**Results for films that contain copper: surface energy and density of states near the Fermi level**

This table holds the calculated surface energy and density of states near the Fermi level of 7 films that contain copper. The calculations were done in SIESTA at the LDA level.

| crystal | crystal structure | film | surface energy (J/m²) | DOS within 0.2 eV of the Fermi level (states/eV per atom) |
|---|---|---|---|---|
| MgCuO2(001) | I4_1/amd | 6.8 Å | 0.786 | 0.37 |
| Cu4Pt(10-11) | R-3m | 9.0 Å | 2.420 | 0.39 |
| AlCu(010) | C2/m | 4.0 Å | 1.728 | 0.42 |
| CuSn(10-10) | NiAs type | 3.6 Å | 1.079 | 0.51 |
| CuO(101) | P4_2/mmc | 10.1 Å | 1.138 | 0.58 |
| Ni2Cu5(100) | C2/m | 8.2 Å | 2.732 | 0.64 |
| CoCu(11-20) | WC type | 8.6 Å | 2.903 | 1.11 |

Crystals with a higher density of states near the Fermi level mostly have a higher surface energy as well. An exception: CuSn(10-10) has a density of states near the Fermi level of 0.51 states/eV per atom and Cu4Pt(10-11) one of 0.39 states/eV per atom, so the density of states near the Fermi level of CuSn(10-10) is higher. Even so, the surface energy of CuSn(10-10) (1.079 J/m²) is lower than that of Cu4Pt(10-11) (2.420 J/m²). Of all crystals here, MgCuO2(001) comes out with the lowest surface energy, 0.786 J/m². At the other end is CoCu(11-20), with 2.903 J/m².